### Maximum zone-centre phonon frequency without LO shift, effective hole mass and effective electron mass for a set of crystals that contain nitrogen

The table lists the maximum zone-centre phonon frequency without LO shift, effective hole mass and effective electron mass of 10 crystals that contain nitrogen, calculated with PBEsol in the unnamed code. These calculations do not show whether all of these crystals can be made. Some exist only on paper.

\begin{tabular}{lrrrr}
\hline
crystal & structure & max. phonon at Γ, no LO shift (cm⁻¹) & hole mass (mₑ) & electron mass (mₑ) \\
\hline
AlInC3N6 & R3c & 2249.5 & 1.574 & 0.94 \\
Si4GePbN8 & Pm & 982.9 & 1.587 & 0.51 \\
BeAgN & P2\_1/c & 937.7 & 0.719 & 0.41 \\
ZrSi5N8 & R-3m & 925.9 & 0.634 & 0.47 \\
ScIn2BN4 & Cm & 856.1 & 0.275 & 0.16 \\
YAlN2 & C2/m & 711.4 & 0.518 & 0.38 \\
ScAlN2 & P-6m2 & 662.8 & 0.382 & 0.53 \\
YAlAsN & P3m1 & 645.6 & 0.302 & 0.83 \\
TaNbN2 & Imm2 & 594.9 & 0.157 & 0.46 \\
Y2Sc2InN5 & C2/m & 587.2 & 0.549 & 0.35 \\
\hline
\end{tabular}

The largest effective hole mass belongs to Si4GePbN8 (1.587 mₑ), the smallest to TaNbN2 (0.157 mₑ). Broadly, maximum zone-centre phonon frequency without LO shift and effective hole mass rise together, so a higher maximum zone-centre phonon frequency without LO shift usually means a larger effective hole mass. Compare ScIn2BN4 and Y2Sc2InN5: the maximum zone-centre phonon frequency without LO shift is 856.1 cm⁻¹ against 587.2 cm⁻¹, so higher for ScIn2BN4, but the effective hole mass of ScIn2BN4, 0.275 mₑ, is smaller than the 0.549 mₑ of Y2Sc2InN5.